**Calculated band gaps of crystals that contain boron**

The following table gives the calculated band gaps of 14 crystals that contain boron. The calculations were carried out with LDA in FLEUR MaX-R8.1. The structures used here had previously been relaxed with rVV10. Unlike the other quantities, the mean atomic mass follows from the formula and is not a calculated result.

```
crystal           band gap (eV)  mean atomic mass (u)
BN (rock salt)             1.13                 12.41
BN (R3m)                   3.95                 12.41
BN (Fmm2)                  3.31                 12.41
BN (P6_3/mmc)              3.45                 12.41
BN (P-6m2)                 4.15                 12.41
AlBN2 (P-6m2)              2.26                 16.45
B2PN (P-3m1)               0.00                 16.65
BP (zinc blende)           1.21                 20.89
BP (P6_3/mmc)              0.00                 20.89
BP (P-6m2)                 0.64                 20.89
B2SbN (P-3m1)              0.00                 39.35
BSbN2 (P-6m2)              0.00                 40.15
LiHgB2C2 (P-3m1)           0.00                 42.20
InHgB2C2 (P-3m1)           0.00                 60.18
```

The crystals AlBN2 and B2PN have nearly the same mean atomic mass (16.45 u and 16.65 u), yet their band gaps differ clearly (2.26 eV and 0.00 eV). Crystals with a higher mean atomic mass tend to have a smaller band gap. An exception is provided by AlBN2 and BN (rock salt). The mean atomic mass is higher for AlBN2, at 16.45 u compared with 12.41 u, yet the band gap of AlBN2 is larger, at 2.26 eV compared with 1.13 eV. Averaged over the 9 crystals that contain nitrogen, the band gap amounts to 2.03 eV. For the rest of the table the corresponding mean is 0.37 eV.